Table: Fermi velocity, density and volume per atom of crystals of two elements

Below are the Fermi velocity, density and volume per atom of 18 crystals of two elements. None of these values is measured: each was calculated with LDA, using VASP.

```
crystal     structure  mean Fermi velocity (×10⁵ m/s)  density (g/cm³)  volume per atom (Å³)
ReW         CsCl type                           6.468           20.440                  15.0
VW3             Fm-3m                           7.553           17.023                  14.7
ThIr             Cmcm                           6.192           15.666                  22.5
TiW2        CdI2 type                           3.990           15.089                  15.2
TaCo          WC type                           2.819           14.503                  13.7
Ru3Ge      Cu3Au type                           2.575           11.642                  13.4
AlW              Cmme                           5.005           11.421                  15.3
Ga2Pt    antifluorite                          10.705           10.933                  16.9
CuMo           P4/mmm                           5.837           10.134                  13.1
TiRh           P4/nmm                           2.617            8.752                  14.3
WS2         CdI2 type                           4.588            8.083                  17.0
NbB              Cmcm                           6.030            7.792                  11.1
ZnSe        NiAs type                           3.798            6.649                  18.0
BiSb      zinc blende                           5.784            6.457                  42.5
TmMg        CsCl type                           0.653            6.184                  25.9
TiSe2       CdI2 type                           4.523            5.747                  19.8
MoS2        CdI2 type                           3.929            5.372                  16.5
ScAl3      Cu3Au type                           7.357            3.178                  16.4
```

At the top of the range for Fermi velocity is Ga2Pt, with 10.705 ×10⁵ m/s. At the bottom is TmMg, with 0.653 ×10⁵ m/s. The density and the Fermi velocity do not appear to be related in any clear way for these crystals.